We begin with a table of 16 crystals with the Heusler structure that contain platinum, giving the maximum zone-centre phonon frequency without LO shift and volume per atom of each as calculated with PET-OMat-S in the program UPET 0.3.1.

| crystal | max. phonon at Γ, no LO shift (cm⁻¹) | volume per atom (Å³) |
|---|---|---|
| TiAl2Pt | 317.4 | 15.2 |
| Al2NiPt | 305.2 | 13.5 |
| Ti2CrPt | 267.7 | 14.7 |
| Ti2NbPt | 240.6 | 16.1 |
| Ti2VPt | 240.2 | 15.2 |
| ScGaPt2 | 229.8 | 16.5 |
| CaCdPt2 | 222.4 | 19.4 |
| ScInPt2 | 203.9 | 18.0 |
| MnGaPt2 | 199.8 | 15.0 |
| FeCo2Pt | 192.3 | 12.6 |
| ScPt2Sn | 191.5 | 18.1 |
| CuAgPt2 | 185.8 | 15.3 |
| NiPt2Ru | 175.2 | 14.4 |
| NbCo2Pt | 170.3 | 13.7 |
| MnPt2Sn | 166.3 | 16.8 |
| MnPt2Sb | 154.3 | 17.2 |

Looking down the volume per atom column, the values run from 12.6 Å³ for FeCo2Pt up to 19.4 Å³ for CaCdPt2. The maximum zone-centre phonon frequency without LO shift does not follow the volume per atom in any obvious way here. TiAl2Pt and CuAgPt2 have almost the same volume per atom, 15.2 Å³ and 15.3 Å³, but clearly different maximum zone-centre phonon frequencies without LO shift: 317.4 cm⁻¹ and 185.8 cm⁻¹.